Mean nearest-neighbour distance, density and formation energy of crystals that contain zinc

For 18 crystals that contain zinc I calculated the mean nearest-neighbour distance, density and formation energy with PBE, using VASP 6.6.1, and collected the results below.

| crystal | structure | mean nearest-neighbour distance (Å) | density (g/cm³) | formation energy (eV/atom) |
|---|---|---|---|---|
| SrZnPdGe2 | I-4m2 | 2.7350 | 6.6 | -0.5489 |
| ZnCdHg4Te4S2 | P3m1 | 2.7065 | 6.7 | -0.2289 |
| YZn4Au | P6/mmm | 2.7024 | 8.5 | -0.3483 |
| Y2Zn8InAg | Pmmm | 2.6891 | 6.9 | -0.2545 |
| ZnTe | wurtzite | 2.6751 | 5.4 | -0.4590 |
| Zn2HgTe2Se | I-4m2 | 2.6396 | 6.2 | -0.4033 |
| SrCaZn5Ni5 | Cmm2 | 2.5806 | 6.5 | -0.2447 |
| Zn3Ni3Sn2 | Pmm2 | 2.5653 | 8.4 | -0.0451 |
| Zn3WS6 | Fm-3m | 2.5513 | 4.4 | 0.2704 |
| Zn2Cd4Se3S3 | P3m1 | 2.5235 | 4.9 | -0.6351 |
| ZnFe6Sn | P2/m | 2.4801 | 8.0 | 0.1950 |
| Zn2Cd2HgS5 | Cm | 2.4441 | 5.0 | -0.5842 |
| BaZnSeO | Pm | 2.2813 | 5.3 | -1.6359 |
| Ca2Zn3O5 | Immm | 2.0924 | 4.8 | -1.8822 |
| Mg2ZnCdSn4O12 | Pm | 2.0672 | 6.3 | -1.7222 |
| Mg3ZnCdO5 | Cm | 2.0107 | 4.2 | -2.0631 |
| Mg2ZnCuO4 | Amm2 | 1.9580 | 3.9 | -1.7357 |
| V2Zn2O7 | C2/m | 1.7700 | 4.0 | -2.0335 |

The formation energy runs from -2.0631 eV/atom for Mg3ZnCdO5 up to 0.2704 eV/atom for Zn3WS6. Crystals with a higher formation energy mostly have a larger mean nearest-neighbour distance as well, though not in every case. Zn3WS6 and SrZnPdGe2 go against this. Zn3WS6 has the higher formation energy of the two (0.2704 eV/atom against -0.5489 eV/atom), yet its mean nearest-neighbour distance is smaller: 2.5513 Å against 2.7350 Å.

One caveat: these calculations say nothing about whether every crystal here can be made, and some are known only on paper.